**Table of degree of spin polarisation near the Fermi level, maximum atomic spin moment and Fermi velocity for crystals of two elements**

Each row gives the calculated degree of spin polarisation near the Fermi level, maximum atomic spin moment and Fermi velocity for one of 12 crystals of two elements. The calculations used r2SCAN+rVV10, run in VASP. The structures used here are those obtained by relaxation with PBEsol.

```
crystal             degree of spin polarisation (%)  max. spin moment of an atom (μB)  mean Fermi velocity (×10⁵ m/s)
GdC2 (I4/mmm)                                    10                              6.76                             8.7
MnCo3 (P4/mmm)                                   65                              3.32                             2.9
Fe3Rh (Fm-3m)                                    37                              3.02                             5.7
FeCo (R-3m)                                      67                              2.73                             3.6
Fe3Sn (Fm-3m)                                    58                              2.72                             3.6
Fe3Ge (Cu3Au type)                                4                              2.62                             4.9
CrB2 (P6/mmm)                                    62                              2.01                             3.5
CoAg (WC type)                                   48                              2.00                             5.7
CoRu (R-3m)                                       9                              1.85                             4.1
MgTi (P4/mmm)                                     8                              0.87                             3.8
Ni2Rh (CdI2 type)                                64                              0.87                             3.8
Ni2Pt (Immm)                                     73                              0.84                             3.3
```

Crystals with a higher degree of spin polarisation near the Fermi level tend to have a lower Fermi velocity. Compare CoAg and MgTi. The degree of spin polarisation near the Fermi level is higher for CoAg (48 %) than for MgTi (8 %), while the Fermi velocity is higher for CoAg (5.7 ×10⁵ m/s) than for MgTi (3.8 ×10⁵ m/s). At the two ends of the range in Fermi velocity stand GdC2, with 8.7 ×10⁵ m/s, and MnCo3, with 2.9 ×10⁵ m/s.